Properties of films with (100) faces: surface energy and density of states near the Fermi level

In the following table, 14 films with (100) faces are compared by their surface energy and density of states near the Fermi level, as calculated with PBEsol in VASP 6.6.1.

| crystal | crystal structure | film | surface energy (J/m²) | DOS within 0.2 eV of the Fermi level (states/eV per atom) |
|---|---|---|---|---|
| HfWTe8(100) | P422 | 6.5 Å | 0.22 | 0.73 |
| NbVS4(100) | Cmmm | 16.4 Å | 0.47 | 0.73 |
| Rh3Te2(100) | Cmcm | 3.7 Å | 0.71 | 0.76 |
| InNiAg(100) | I4mm | 6.3 Å | 1.16 | 0.59 |
| RuO2(100) | P4_2/mnm | 4.5 Å | 1.71 | 0.94 |
| WO2(100) | rutile | 12.4 Å | 1.85 | 0.33 |
| Zr2SiGe(100) | Pmn2_1 | 3.8 Å | 1.93 | 0.68 |
| HfH2(100) | I4/mmm | 5.2 Å | 2.15 | 0.30 |
| LaRu2Si2(100) | I4/mmm | 8.4 Å | 2.20 | 0.74 |
| CoRh(100) | C2/m | 12.5 Å | 2.36 | 1.41 |
| ScVB2(100) | Pmn2_1 | 7.6 Å | 2.71 | 0.45 |
| ZrTi4N5(100) | C2/m | 8.8 Å | 2.87 | 0.43 |
| TaMo(100) | Cmmm | 6.4 Å | 3.66 | 1.76 |
| IrRu3(100) | Imm2 | 6.8 Å | 3.81 | 1.31 |

The density of states near the Fermi level and the surface energy of these crystals show no evident connection.